Calculated minimum direct gaps for crystals that contain phosphorus

For 10 crystals that contain phosphorus, the minimum direct gaps were calculated with WC, using PySCF 2.15.1. The results are given in the following table. The structures used were those relaxed previously with r2SCAN, a separate method. Mean atomic masses follow from the formulas alone and are not part of the computed results.

```
crystal               minimum direct gap (eV)  mean atomic mass (u)
AlP (wurtzite)                            2.3                    29
Al2InAsP2 (P3m1)                          1.6                    51
K2P4S7 (C2/c)                             1.6                    33
Al2GaAsP2 (P3m1)                          1.5                    43
LiZnP (half-Heusler)                      1.5                    34
B2AsP (Cm)                                1.3                    32
AlInAsP (R3m)                             1.1                    62
AlInAsP (Cm)                              1.0                    62
BaP (P-6m2)                               0.6                    84
Al2SbP (R3m)                              0.3                    52
```

Of all entries, AlP has the largest minimum direct gap (2.3 eV) and Al2SbP the smallest (0.3 eV). The data indicate that a lower mean atomic mass is usually found alongside a larger minimum direct gap. One departure from this concerns Al2InAsP2 and B2AsP. Although the minimum direct gap of Al2InAsP2 is larger, at 1.6 eV against 1.3 eV, its mean atomic mass is higher, at 51 u against 32 u.